### Table of work function and mean nearest-neighbour distance for films with (10-11) faces

Calculations with r2SCAN in the unnamed plane-wave code gave the work function and mean nearest-neighbour distance shown below for 7 films with (10-11) faces.

| crystal | crystal structure | film | work function (eV) | mean nearest-neighbour distance (Å) |
|---|---|---|---|---|
| MgB2(10-11) | P6/mmm | 6.3 Å | 3.72 | 1.91 |
| Ta2N(10-11) | P-31m | 6.7 Å | 3.62 | 2.08 |
| Ti8Ag2O5(10-11) | – | 11 Å, Ag at the surface | 4.26 | 2.09 |
| Hf5N4(10-11) | R-3m | 8.2 Å | 3.91 | 2.16 |
| Ta6Al7(10-11) | – | 13 Å, Al at the surface | 4.00 | 2.63 |
| Pd4Mo(10-11) | R-3m | 9.5 Å | 4.68 | 2.67 |
| GeSb2Te4(10-11) | R-3m | 11.3 Å | 4.92 | 2.85 |

The work function and the mean nearest-neighbour distance tend to rise together. Where the work function is larger, the mean nearest-neighbour distance is mostly larger. One exception is MgB2(10-11) against Ta2N(10-11): MgB2(10-11) has the larger work function (3.72 eV against 3.62 eV), yet its mean nearest-neighbour distance is smaller (1.91 Å against 2.08 Å).